Crystals that contain tungsten: densities of states near the Fermi level

The table lists the densities of states near the Fermi level of 10 crystals that contain tungsten, calculated with PBEsol in Quantum ESPRESSO 7.5. The mean atomic mass follows directly from each formula.

```
crystal           DOS within 0.2 eV of the Fermi level (states/eV per atom)  mean atomic mass (u)
Hf2Ti2WC5 (R3m)                                                         0.2                 69.66
HfTiNbWN4 (P2/m)                                                        0.4                 69.89
CrW2CN2 (Imm2)                                                          0.5                 76.62
TiW3N4 (P3m1)                                                           0.5                 81.93
W3Si4Ge2 (Fmm2)                                                         0.1                 89.90
WN (zinc blende)                                                        0.9                 98.92
W2SiC (R-3m)                                                            0.6                101.94
WMo4 (Fmmm)                                                             0.6                113.53
NiW (R-3m)                                                              1.1                121.27
TaNbW2 (F-43m)                                                          0.7                160.38
```

- The density of states near the Fermi level is highest for NiW and lowest for W3Si4Ge2, at 1.1 states/eV per atom and 0.1 states/eV per atom.
- A higher mean atomic mass tends to go with a higher density of states near the Fermi level.
- Compare W3Si4Ge2 with HfTiNbWN4: mean atomic mass 89.90 u against 69.89 u, density of states near the Fermi level 0.1 states/eV per atom against 0.4 states/eV per atom. The mean atomic mass of W3Si4Ge2 is higher, and still its density of states near the Fermi level is lower.
- Likewise, WMo4 combines a higher mean atomic mass than WN (113.53 u against 98.92 u) with a lower density of states near the Fermi level (0.6 states/eV per atom against 0.9 states/eV per atom).
- For the 3 crystals that contain titanium, the mean density of states near the Fermi level is 0.4 states/eV per atom. For the rest it is 0.6 states/eV per atom.